This table holds calculated values of the volume per atom and density for 9 crystals of space group Cmcm. The calculations were done in VASP 6.6.1 at the LDA level. We should keep in mind that the mean atomic mass comes from the formula alone, not from the calculations.

\begin{tabular}{lrrr}
\hline
crystal & mean atomic mass (u) & volume per atom (Å³) & density (g/cm³) \\
\hline
WB & 97 & 10.1 & 15.94 \\
HfSi2 & 78 & 15.6 & 8.34 \\
Ge & 73 & 18.0 & 6.71 \\
CrB & 31 & 8.0 & 6.56 \\
AgCl & 72 & 18.4 & 6.48 \\
CuI & 95 & 24.7 & 6.41 \\
AgBiSCl2 & 84 & 22.3 & 6.25 \\
SnS & 75 & 22.4 & 5.59 \\
SrSi & 58 & 26.0 & 3.70 \\
\hline
\end{tabular}

There is a general tendency for the density to be lower in crystals whose volume per atom is larger. An exception appears with HfSi2 and CrB. The density of HfSi2 is higher (8.34 g/cm³, against 6.56 g/cm³ for CrB), even though HfSi2 has the larger volume per atom (15.6 Å³, against 8.0 Å³). The atoms of HfSi2 take up more room than those of CrB, yet HfSi2 is the denser crystal. This is because its mean atomic mass, 78 u, exceeds that of CrB, 31 u, by enough to outweigh the larger volume per atom.